Table of band gap, longitudinal speed of sound and shear modulus for crystals that contain gallium

The table below lists the band gap, longitudinal speed of sound and shear modulus of 16 crystals that contain gallium, which we calculate with r2SCAN in the unnamed code. Unlike the other values, the mean atomic mass follows directly from the formula.

| crystal | band gap (eV) | longitudinal speed of sound (km/s) | mean atomic mass (u) | shear modulus (GPa) |
|---|---|---|---|---|
| Sc7Ga5Ge6O30 (P1) | 4.0 | 7.4 | 32.9 | 65.73 |
| AlGaIn2O6 (R3) | 2.8 | 6.9 | 42.2 | 93.32 |
| Sc3AlGaInN6 (Cm) | 1.7 | 8.4 | 35.9 | 130.86 |
| Sc3Ga2InN6 (Cm) | 1.7 | 7.8 | 39.4 | 115.28 |
| Ga2InP3 (P6_3mc) | 1.3 | 5.7 | 57.9 | 46.40 |
| Sc2GaN3 (P-6m2) | 1.2 | 7.9 | 33.6 | 76.15 |
| Ga6SbAs2P3 (C2) | 1.1 | 5.4 | 65.2 | 49.35 |
| GaInCu2O4 (P-3m1) | 0.8 | 5.8 | 47.0 | 46.72 |
| Al5Ga3As4P4 (Cm) | 0.7 | 6.1 | 48.0 | 46.49 |
| Ga2CuPSeS (C222_1) | 0.7 | 5.3 | 57.5 | 41.01 |
| GaIn3As2P2 (Amm2) | 0.5 | 4.7 | 78.2 | 34.86 |
| Ga2SbAs (Pmc2_1) | 0.3 | 4.6 | 84.0 | 39.70 |
| AlGaBSb3 (Imm2) | 0.2 | 4.8 | 78.8 | 41.30 |
| AlGaO3 (cubic perovskite) | 0.0 | 7.6 | 28.9 | 75.90 |
| Cr4AlGa (P4/nmm) | 0.0 | 7.2 | 50.8 | 113.95 |
| GaCuAg (P3m1) | 0.0 | 4.0 | 80.4 | 25.21 |

The table places Sc3AlGaInN6 at one end of the shear modulus range, with 130.86 GPa, and GaCuAg at the other, with 25.21 GPa. The table shows a tendency for longitudinal speed of sound and shear modulus to rise together. Compare Sc7Ga5Ge6O30 with AlGaIn2O6: Sc7Ga5Ge6O30 has the higher longitudinal speed of sound, 7.4 km/s against 6.9 km/s, while its shear modulus of 65.73 GPa is lower than the 93.32 GPa of AlGaIn2O6.